# Computed formation energy, density, mean nearest-neighbour distance and density of states near the Fermi level of selected crystals of three elements

The table below lists the formation energy, density, mean nearest-neighbour distance and density of states near the Fermi level of 9 crystals of three elements. All values were calculated with PBEsol in the unnamed plane-wave code.

| crystal | structure | formation energy (eV/atom) | density (g/cm³) | mean nearest-neighbour distance (Å) | DOS within 0.2 eV of the Fermi level (states/eV per atom) |
|---|---|---|---|---|---|
| BaMgSi | P4/nmm | -0.434 | 3.86 | 3.00 | 0.115 |
| NaAlGa | P4/nmm | -0.072 | 3.12 | 2.80 | 0.381 |
| Ti5Al4Cu | P4/mmm | -0.355 | 4.44 | 2.75 | 0.848 |
| ZrTiSi | P-62m | -0.858 | 5.39 | 2.65 | 0.672 |
| GaCuTe2 | R3m | -0.186 | 5.99 | 2.55 | 0.181 |
| ZrNbSi2 | P2_1/m | -0.818 | 6.17 | 2.54 | 0.469 |
| Nb3PtSi4 | Pm | -0.501 | 8.08 | 2.48 | 0.483 |
| HfTaN2 | P-3m1 | -1.261 | 14.39 | 2.23 | 0.405 |
| Nb4VC5 | R-3m | -0.587 | 7.58 | 2.18 | 0.422 |

Of all the crystals listed, HfTaN2 has the highest density, at 14.39 g/cm³. The lowest value belongs to NaAlGa, at 3.12 g/cm³. Crystals with a higher density mostly have a smaller mean nearest-neighbour distance, though this is a tendency and not a strict rule. Compare BaMgSi with NaAlGa. Although BaMgSi has the higher density (3.86 g/cm³ versus 3.12 g/cm³), its mean nearest-neighbour distance of 3.00 Å is larger than the 2.80 Å of NaAlGa.